Below you'll find the mean nearest-neighbour distance and effective electron mass of 10 single layers that contain sulfur. Everything was calculated in VASP at the r2SCAN level.

| crystal | mean nearest-neighbour distance (Å) | electron mass (mₑ) |
|---|---|---|
| In6Se5S | 2.62 | 0.21 |
| Pb2TeS | 2.80 | 0.22 |
| Pb4TeSeS2 | 2.77 | 0.22 |
| PtSnSe3S | 2.50 | 0.47 |
| W3MoSe2S6 | 2.43 | 0.36 |
| VReS4 | 2.35 | 0.53 |
| GaIn3Se3S | 2.54 | 0.23 |
| W3SeS5 | 2.42 | 0.31 |
| Bi2Te2S | 3.03 | 0.11 |
| Pb8SeS7 | 2.68 | 0.17 |

Of all the crystals listed, Bi2Te2S comes out with the largest mean nearest-neighbour distance, 3.03 Å, while VReS4 has the smallest, 2.35 Å. Effective electron mass and mean nearest-neighbour distance mostly pull in opposite directions in this table.

One exception is Pb2TeS against Pb8SeS7: Pb2TeS has the larger effective electron mass (0.22 mₑ versus 0.17 mₑ), but its mean nearest-neighbour distance is larger, 2.80 Å versus 2.68 Å. Compare PtSnSe3S with W3SeS5 as well: PtSnSe3S has a larger effective electron mass, 0.47 mₑ against 0.31 mₑ, and still its mean nearest-neighbour distance of 2.50 Å is larger than the 2.42 Å we get for W3SeS5.